The table below lists the volume per atom and bulk modulus of 12 crystals that contain zinc, calculated with SevenNet-0 in SevenNet.

```
crystal,structure,volume per atom (Å³),bulk modulus (GPa)
ZnSiN2,P-6m2,10.3,192.7
ZnCdO2,R-3m,11.9,156.2
Zn4AlInO7,P6_3/mmc,12.0,147.9
Zn2GaNO2,Cmc2_1,12.2,139.5
ZnCd2Co6Si3,Cmmm,12.5,193.5
Mg2Zn2CdO5,Imm2,13.2,114.7
Zn4CdO5,Cm,13.2,122.1
ZnCdSnO4,Imma,13.4,124.3
Sc2ZnN2F2,F-43m,13.8,107.2
Zr3HfNb2Zn6,Cmm2,18.1,74.7
Ca3ZnS4,Pm-3m,21.9,64.3
ZnBe2Cd2Te5,R3m,29.1,43.8
```

The bulk modulus ranges from 43.8 GPa for ZnBe2Cd2Te5 to 193.5 GPa for ZnCd2Co6Si3. A crystal with a higher bulk modulus usually has a smaller volume per atom, with some exceptions. The comparison of ZnCd2Co6Si3 with ZnCdO2 departs from the trend: the bulk modulus is 193.5 GPa for ZnCd2Co6Si3 and 156.2 GPa for ZnCdO2, but the volume per atom is 12.5 Å³ and 11.9 Å³, so ZnCd2Co6Si3 has the larger value.